For 9 selenium-doped crystals, the following table gives the change in volume per atom and distance to the site's neighbours as calculated with PBEsol in VASP 6.6.1.

| crystal | crystal structure | defect | change in volume (%) | mean distance to neighbours (Å) |
|---|---|---|---|---|
| Li2ZrTeO6 | R3 | Se-doped, cell of 40 atoms | -1.83 | 1.828 |
| ZnTe | zinc blende | Se-doped, cell of 32 atoms | -1.33 | 2.481 |
| CdTe | zinc blende | Se-doped, cell of 32 atoms | -1.16 | 2.667 |
| Ga3In3Sb2As4 | P3m1 | Se-doped, cell of 36 atoms | -0.31 | 2.594 |
| BaBr2 | Pnma | Se-doped, cell of 24 atoms | -0.03 | 3.393 |
| NaInS2 | R-3m | Se-doped, cell of 28 atoms | 1.06 | 2.821 |
| Ga4Sb3As | I-42m | Se-doped, cell of 32 atoms | 1.24 | 2.583 |
| CoPtO2 | R-3m | Se-doped, cell of 28 atoms | 3.82 | 2.019 |
| PbO2 | rutile | Se-doped, cell of 24 atoms | 5.29 | 2.632 |

We looked for a connection between the distance to the site's neighbours and the change in volume per atom in these data, but there is no clear one. The mean distance to the site's neighbours is 2.160 Å among the 3 crystals that contain oxygen, compared with 2.756 Å among the rest. Of all the crystals in the table, Se-doped BaBr2 has the largest distance to the site's neighbours at 3.393 Å, while Se-doped Li2ZrTeO6 has the smallest distance to the site's neighbours at 1.828 Å. Se-doped CdTe and Se-doped PbO2 have nearly the same distance to the site's neighbours (2.667 Å and 2.632 Å), but their change in volume per atom differs clearly (-1.16 % against 5.29 %).